**Crystals of space group R-3m and their calculated shear modulus, formation energy and Debye temperature**

Calculated values of the shear modulus, formation energy and Debye temperature are reported for 10 crystals of space group R-3m. All calculations were performed with UPET 0.3.1 at the PET-OMAD-S level.

| crystal | shear modulus (GPa) | formation energy (eV/atom) | elastic Debye temperature (K) |
|---|---|---|---|
| AuSbS2 | 10.31 | -0.055 | 142.1 |
| MgHfBi2 | 21.65 | -0.128 | 167.2 |
| Sr2Zn4InTl | 15.89 | -0.172 | 177.9 |
| Zn7Te6Se | 24.90 | -0.198 | 224.3 |
| Sr2BN2Cl | 15.15 | -1.549 | 259.0 |
| CuAg3Ru4 | 66.48 | 0.523 | 332.0 |
| CuIr | 111.03 | 0.078 | 369.0 |
| Sc2AlGa3 | 57.45 | -0.553 | 421.7 |
| Si2Ge3SnN8 | 174.77 | -0.314 | 823.6 |
| ZrNb2B6 | 195.36 | -0.895 | 839.4 |

In most cases, the Debye temperature is higher where the shear modulus is higher. An exception is provided by MgHfBi2 and Sr2BN2Cl: MgHfBi2 has the higher shear modulus (21.65 GPa against 15.15 GPa), yet its Debye temperature is lower (167.2 K against 259.0 K).

It should be kept in mind that such calculations do not show whether every one of these crystals can be made. Some of them exist only on paper.